For 18 crystals of space group Pnma that contain silicon, we calculated the formation energy and band gap on the k-point mesh with PBE+U as implemented in VASP 6.6.1. Gaps under 0.1 eV are given as zero.

| crystal | formation energy (eV/atom) | gap on the k-point mesh (eV) |
|---|---|---|
| FeNiSiO4 | -2.23 | 3.0 |
| BaFeSiO4 | -2.85 | 3.0 |
| Fe2SiO4 | -2.30 | 2.9 |
| MnNiSiO4 | -2.33 | 2.8 |
| FeAgSiO4 | -1.98 | 1.5 |
| CsCrSiO4 | -2.56 | 1.5 |
| RbCoSiO4 | -2.32 | 1.3 |
| NaCoSiO4 | -2.24 | 1.3 |
| BaEuSi4 | -0.37 | 0.6 |
| NaMnSiO4 | -2.56 | 0.4 |
| Gd3CuSi2 | -0.63 | 0.0 |
| EuRhSi | -0.67 | 0.0 |
| EuYGaSi3 | -0.46 | 0.0 |
| EuNi4Si2 | -0.41 | 0.0 |
| Gd3RhSiGe | -0.82 | 0.0 |
| EuPd2Si | -0.75 | 0.0 |
| GdPt2Si | -1.11 | 0.0 |
| EuMnSi | -0.14 | 0.0 |

The formation energy is highest for EuMnSi and lowest for BaFeSiO4. A larger band gap on the k-point mesh generally goes with a lower formation energy, although not in every case. The tendency does not hold for FeNiSiO4 and NaMnSiO4. Although FeNiSiO4 has a larger band gap on the k-point mesh, 3.0 eV compared with 0.4 eV, its formation energy of -2.23 eV/atom is higher than the -2.56 eV/atom of NaMnSiO4.